# Crystals of two elements: Young's modulus, volume per atom and Poisson's ratio

Below are 9 crystals of two elements. Their Young's modulus, volume per atom and Poisson's ratio were calculated using r2SCAN as implemented in the unnamed plane-wave code. The mean atomic mass column is derived from the formula and is not a result of the runs.

| crystal | Young's modulus (GPa) | mean atomic mass (u) | volume per atom (Å³) | Poisson's ratio |
|---|---|---|---|---|
| MoO3 (ReO3 type) | 314.12 | 36 | 13.61 | 0.2736 |
| FeS2 (Pa-3) | 331.35 | 40 | 13.15 | 0.1453 |
| AlRu (NiAs type) | 281.24 | 64 | 13.82 | 0.2743 |
| CaPd (CsCl type) | 58.29 | 73 | 21.51 | 0.3408 |
| SiSn4 (R-3m) | 71.08 | 101 | 32.05 | 0.2566 |
| La3In (Cu3Au type) | 49.42 | 133 | 32.65 | 0.2884 |
| AuPd (CsCl type) | 92.51 | 152 | 16.28 | 0.4059 |
| AgAu (P4/mmm) | 81.30 | 152 | 17.33 | 0.3949 |
| AuPt (P4/mmm) | 93.72 | 196 | 16.32 | 0.4246 |

Crystals with a higher Young's modulus tend to have a smaller volume per atom. One exception is SiSn4, whose Young's modulus of 71.08 GPa is higher than the 58.29 GPa of CaPd, whilst its volume per atom, 32.05 Å³, is larger than 21.51 Å³. Of these crystals, FeS2 has the highest Young's modulus, at 331.35 GPa, whilst La3In has the lowest Young's modulus, at 49.42 GPa.